The calculations cover 8 crystals of two elements. They were run with revPBE+D3(BJ) in CP2K. The table collects the resulting maximum zone-centre phonon frequency without LO shift, minimum direct gap and minimum optical phonon frequency. Unlike the other columns, the mean atomic mass is not computed. It is taken from the formula.

| crystal | structure | mean atomic mass (u) | max. phonon at Γ, no LO shift (cm⁻¹) | minimum direct gap (eV) | min. optical phonon at Γ (cm⁻¹) |
|---|---|---|---|---|---|
| HgS | P3_221 | 116.3 | 312.47 | 0.949 | 35 |
| InS | C2/m | 73.4 | 298.17 | 1.359 | 50 |
| ZnSe | wurtzite | 72.2 | 230.89 | 1.463 | 51 |
| In2S3 | R-3c | 65.2 | 353.08 | 0.762 | 56 |
| Cu2O | Pn-3m | 47.7 | 662.18 | 0.493 | 63 |
| ZnS | wurtzite | 48.7 | 349.48 | 2.347 | 64 |
| As2S3 | C2/m | 49.2 | 344.72 | 0.826 | 73 |
| BAs | wurtzite | 42.9 | 726.57 | 2.407 | 134 |

The minimum optical phonon frequency and the minimum direct gap show no clear relation in this table. Cu2O and ZnS are a useful pair. They share nearly the same minimum optical phonon frequency (63 cm⁻¹ and 64 cm⁻¹). Yet their minimum direct gap is clearly different (0.493 eV and 2.347 eV).